For this exercise we take 8 crystals of space group R3m that contain oxygen and tabulate their band gaps, values that were calculated with LDA using SIESTA. The crystal structures used here had been relaxed beforehand with another method, PBEsol. Note that the column for the mean atomic mass comes from the formula alone and not from the calculations.

| crystal | mean atomic mass (u) | band gap (eV) |
|---|---|---|
| LiNbO3 | 29.6 | 2.5 |
| MgZnO2 | 30.4 | 1.6 |
| NaLiNb2O6 | 31.2 | 2.4 |
| Ga2O3 | 37.5 | 1.9 |
| MgGaInO4 | 39.0 | 2.0 |
| ScZnInO4 | 41.3 | 1.9 |
| BaSrZr2O6 | 50.3 | 3.2 |
| ZnCdO2 | 52.4 | 0.0 |

In this set of crystals, knowing the band gap tells us little about the mean atomic mass.